The table lists the refractive index at 193 nm and mean nearest-neighbour distance of 8 crystals that contain sulfur, calculated with PBEsol in VASP 6.6.1.

\begin{tabular}{lrrr}
\hline
crystal & structure & refractive index at 193 nm & mean nearest-neighbour distance (Å) \\
\hline
AlCuS2 & P1 & 2.694 & 2.23 \\
Mg3ZnSe2S2 & Pm & 2.184 & 2.41 \\
Mg3ZnS4 & P-43m & 2.162 & 2.38 \\
CaAgAuSiS4 & C2 & 2.055 & 2.29 \\
Ga4InAg3S8 & P4/m & 1.983 & 2.40 \\
MgGe2SeS2 & I4/mmm & 1.474 & 2.68 \\
ZnS & rock salt & 1.466 & 2.51 \\
CdS & rock salt & 1.410 & 2.70 \\
\hline
\end{tabular}

At 2.694, the refractive index at 193 nm of AlCuS2 is the highest in the set, and at 1.410, that of CdS is the lowest. Crystals with a higher refractive index at 193 nm mostly have a smaller mean nearest-neighbour distance. Mg3ZnSe2S2 and CaAgAuSiS4 run against this tendency: Mg3ZnSe2S2 has the higher refractive index at 193 nm (2.184 against 2.055), yet its mean nearest-neighbour distance is larger, 2.41 Å against 2.29 Å.